Calculated band gap, ionisation energy and electron affinity of single layers

This table records the band gap, ionisation energy and electron affinity calculated for 8 single layers. GPAW was used with HSE06@PBE throughout. All crystals were taken in structures that had already been relaxed with rev-vdW-DF2.

```
crystal,band gap (eV),ionisation energy (eV),electron affinity (eV)
CaCl2,7.560,9.2,1.66
BN,5.652,6.6,0.98
TlGeF3,5.495,7.1,1.63
As3H5O10,5.274,9.2,3.89
GeC,2.842,5.2,2.40
WSe2,2.205,5.3,3.10
BP,1.376,5.4,3.98
BAs,1.192,5.1,3.93
```

A mean ionisation energy of 5.7 eV was found for the 3 crystals that contain boron, compared with 7.2 eV for the remaining ones. The ionisation energy tended to follow the band gap. Crystals whose band gap was larger generally showed a higher ionisation energy.

The tendency did not hold for BN and As3H5O10. BN had a band gap of 5.652 eV and an ionisation energy of 6.6 eV, while As3H5O10 had 5.274 eV and 9.2 eV, so the larger band gap came with the lower ionisation energy. In the comparison of GeC with BP, the tendency was broken as well. The band gap of GeC was larger than that of BP (2.842 eV against 1.376 eV), but its ionisation energy was lower (5.2 eV against 5.4 eV).